For this exercise, the density, band gap and lattice parameter a of 9 crystals of space group Fd-3m that contain nitrogen were calculated with PBEsol, using Quantum ESPRESSO, and collected in the table below. We obtained the mean atomic mass from the formula of each crystal, not from the calculations.

\begin{tabular}{lrrrr}
\hline
crystal & density (g/cm³) & band gap (eV) & a (Å) & mean atomic mass (u) \\
\hline
ZrNbN2 & 7.924 & 0.00 & 8.9268 & 53 \\
Sn3N4 & 7.407 & 0.49 & 9.0418 & 59 \\
Zr2CN & 7.051 & 0.00 & 9.2267 & 52 \\
YScN2 & 5.291 & 0.00 & 9.3327 & 40 \\
Zr4Ru2N & 8.386 & 0.00 & 12.2560 & 83 \\
Si3N4 & 4.010 & 3.28 & 7.7456 & 20 \\
Ge3N4 & 6.521 & 2.11 & 8.2329 & 39 \\
Zr3N4 & 5.848 & 0.50 & 9.0814 & 47 \\
TiCrN2 & 5.966 & 0.00 & 8.2888 & 32 \\
\hline
\end{tabular}

As a rule, though not without exceptions, the crystals with the higher mean atomic mass were also those with the larger lattice parameter a. This did not hold for ZrNbN2 and YScN2. Although the mean atomic mass was higher for ZrNbN2 (53 u) than for YScN2 (40 u), the lattice parameter a of ZrNbN2 (8.9268 Å) was smaller than that of YScN2 (9.3327 Å).

Likewise, Sn3N4 did not follow the pattern. Its mean atomic mass was 59 u, higher than the 52 u of Zr2CN, while its lattice parameter a was 9.0418 Å and thus smaller than the 9.2267 Å found for Zr2CN. The largest lattice parameter a in the table belonged to Zr4Ru2N, at 12.2560 Å, while Si3N4 had the smallest lattice parameter a, at 7.7456 Å. Along the series Si3N4 7.7456 Å, Ge3N4 8.2329 Å, Sn3N4 9.0418 Å, where one element moved down its group, the lattice parameter a grew steadily. We split the table into the 4 crystals that contain zirconium and the others. The mean lattice parameter a was 9.8727 Å for the first group and 8.5284 Å for the second.

As is usual for PBEsol, the calculated band gaps were likely smaller than measured ones.